Values of minimum direct gaps for crystals that contain germanium

The table below lists the minimum direct gaps of 11 crystals that contain germanium, calculated with PBE0@PBE in GPAW. Before these calculations, all structures had been relaxed using PBE. No calculation is involved in the mean atomic mass, which is obtained from the formula of each crystal.

```
crystal	structure	mean atomic mass (u)	minimum direct gap (eV)
GeSn2Te2Se	P3m1	107.37	1.1
SiGe2	P3m1	57.78	1.8
Si6GeSn	Cm	44.98	1.9
Si2Ge	C2/m	42.93	2.3
SiGe5N8	Pm	35.95	4.4
SiGe3O8	Cmmm	31.16	4.5
In2SiGeO7	Cm	40.21	4.8
Si3Ge3N8	C2	29.59	5.1
GeO2	Cc	34.88	5.8
GeO2	P3_121	34.88	5.9
SiGeO4	P2_1	27.45	6.5
```

Among these crystals, SiGeO4 shows the largest minimum direct gap (6.5 eV), while GeSn2Te2Se shows the smallest (1.1 eV). There is a general tendency for the mean atomic mass to be lower when the minimum direct gap is larger. Against this tendency, the mean atomic mass of GeO2 (P3_121) is higher than that of Si3Ge3N8, 34.88 u as opposed to 29.59 u, even though GeO2 (P3_121) has the larger minimum direct gap of the two (5.9 eV as opposed to 5.1 eV). For the 5 crystals that contain oxygen, the mean minimum direct gap comes to 5.5 eV, whereas the other crystals average 2.8 eV.